## Crystals that contain nitrogen and their mean nearest-neighbour distance, minimum optical phonon frequency and maximum zone-centre phonon frequency without LO shift

The table holds 10 crystals that contain nitrogen. It lists their mean nearest-neighbour distance, minimum optical phonon frequency and maximum zone-centre phonon frequency without LO shift. UPET was used to compute these with PET-OMAD-S.

```
crystal        structure  mean nearest-neighbour distance (Å)  min. optical phonon at Γ (cm⁻¹)  max. phonon at Γ, no LO shift (cm⁻¹)
YScGaN3             I4mm                               2.1322                           -176.4                                   609
In3BN4                Pm                               1.8583                           -443.3                                   994
Ca2HN              P-3m1                               2.4416                            180.5                                   743
Hf4Ta2CN5          P-3m1                               2.2107                             55.2                                   682
VMoN2               R-3m                               2.0669                             94.9                                   608
Ga2In4As3N3         P3m1                               2.2130                             23.5                                   574
ScInN2            P4/mmm                               2.2766                            155.1                                   521
B2SbN              P-4m2                               1.8580                           -158.0                                   864
YSc2InN4            R-3m                               2.2823                            101.2                                   627
Lu2Sc2Ga2InN7       Imm2                               2.1863                            -75.1                                   628
```

Crystals with a higher minimum optical phonon frequency mostly have a larger mean nearest-neighbour distance as well. This is a tendency, not a strict rule. Compare VMoN2 with Ga2In4As3N3. The minimum optical phonon frequency is higher for VMoN2, at 94.9 cm⁻¹ against 23.5 cm⁻¹. The mean nearest-neighbour distance of VMoN2, 2.0669 Å, is nevertheless smaller than that of Ga2In4As3N3, 2.2130 Å. The largest mean nearest-neighbour distance belongs to Ca2HN, with 2.4416 Å. The smallest belongs to B2SbN, with 1.8580 Å. Negative entries in the phonon table are imaginary frequencies. Such a frequency shows that the crystal is not stable in the given structure.